Table of elastic constant C12, minimum optical phonon frequency and elastic constant C44 for crystals that contain selenium

The following table holds calculated values. It gives the elastic constant C12, minimum optical phonon frequency and elastic constant C44 for 8 crystals that contain selenium. The calculations used PET-OMat-S in UPET.

| crystal | structure | C12 (GPa) | min. optical phonon at Γ (cm⁻¹) | C44 (GPa) |
|---|---|---|---|---|
| CaLa4HgSe8 | I-4 | 73.3 | 16.1 | 18.9 |
| Ag8SeS3 | Pm-3m | 71.3 | -46.7 | 3.8 |
| Hf2SiGeSe2 | P-4m2 | 59.8 | 85.9 | 74.2 |
| TaWSe8 | P422 | 56.5 | 26.2 | 20.3 |
| Cd7HgSe8 | P3m1 | 36.8 | 16.3 | 13.8 |
| Mn3SeS2 | I-4m2 | 27.1 | 70.4 | 26.0 |
| Sn5Se4S | R-3m | 27.1 | -39.1 | 39.3 |
| Be4CdSe3S2 | I-4m2 | 26.1 | 50.6 | 45.3 |

Among these crystals, the minimum optical phonon frequency is highest for Hf2SiGeSe2 (85.9 cm⁻¹). It is lowest for Ag8SeS3 (-46.7 cm⁻¹). Where the elastic constant C44 is higher, the minimum optical phonon frequency is usually higher too. Sn5Se4S and TaWSe8 form an exception. Sn5Se4S has the higher elastic constant C44 of the two, with 39.3 GPa against 20.3 GPa. Its minimum optical phonon frequency, however, is lower, with -39.1 cm⁻¹ against 26.2 cm⁻¹. The table lists imaginary phonon frequencies as negative numbers. Any negative entry therefore signals an imaginary mode. Such a mode tells us that the structure is not stable in this form.